Calculated with LDA in GPAW 26.7.0: density of states near the Fermi level and work function for 6 sheets that contain vanadium. Geometries come from an earlier relaxation with r2SCAN+D3(BJ).

```
crystal            form  DOS within 0.2 eV of the Fermi level (states/eV per atom)  work function (eV)
VSnSe4         2 layers                                                        0.6                 5.7
VSe2           5 layers                                                        0.8                 5.3
VWMoS6         2 layers                                                        0.4                 6.1
VWS4           2 layers                                                        0.5                 6.2
ZrHfV2Se8  single layer                                                        0.6                 5.6
V2Se           3 layers                                                        0.8                 4.3
```

Crystals with a higher density of states near the Fermi level mostly have a smaller work function, with some exceptions. One exception: the density of states near the Fermi level of VWS4 is higher than that of VWMoS6, 0.5 states/eV per atom against 0.4 states/eV per atom, yet its work function, 6.2 eV, is larger than 6.1 eV.